Calculated density and lattice parameter a of crystals of space group P4/nmm that contain nitrogen

The 12 crystals of space group P4/nmm that contain nitrogen in the table were treated with PBE in VASP, and their density and lattice parameter a are given as calculated. The column of mean atomic mass is fixed by the composition and does not depend on the calculations.

| crystal | mean atomic mass (u) | density (g/cm³) | a (Å) |
|---|---|---|---|
| VN | 32 | 6.2 | 2.88 |
| SrSiN2 | 36 | 4.6 | 3.67 |
| SrGeN2 | 47 | 5.4 | 3.83 |
| ZrVN | 52 | 6.7 | 3.24 |
| CrMoN | 54 | 8.4 | 2.97 |
| LaFeNO | 56 | 6.9 | 3.65 |
| YInN2 | 58 | 6.9 | 3.44 |
| SrSnN2 | 59 | 5.7 | 4.02 |
| NbRuN | 69 | 8.9 | 3.01 |
| VWN | 83 | 12.3 | 3.00 |
| Hf2CN | 96 | 13.1 | 3.24 |
| TaNbN | 96 | 12.0 | 3.15 |

- At the top of the density scale stands Hf2CN with 13.1 g/cm³, at the bottom SrSiN2 with 4.6 g/cm³.
- Ordered by mean atomic mass, the crystals fall roughly into the same order of density.
- SrSnN2 is an exception: its mean atomic mass is higher than that of CrMoN (59 u against 54 u), yet its density is lower (5.7 g/cm³ against 8.4 g/cm³).
- SrSnN2 has the heavier atoms, yet its density is below that of CrMoN. The cause is the volume per atom, 17.13 Å³ against 10.72 Å³, which enters the density as the denominator under the mean atomic mass.
- Of the crystals listed, 3 contain strontium. Their density averages 5.2 g/cm³, that of the others 9.0 g/cm³.

Calculated with PBE, volumes are usually slightly above measured values and densities slightly below.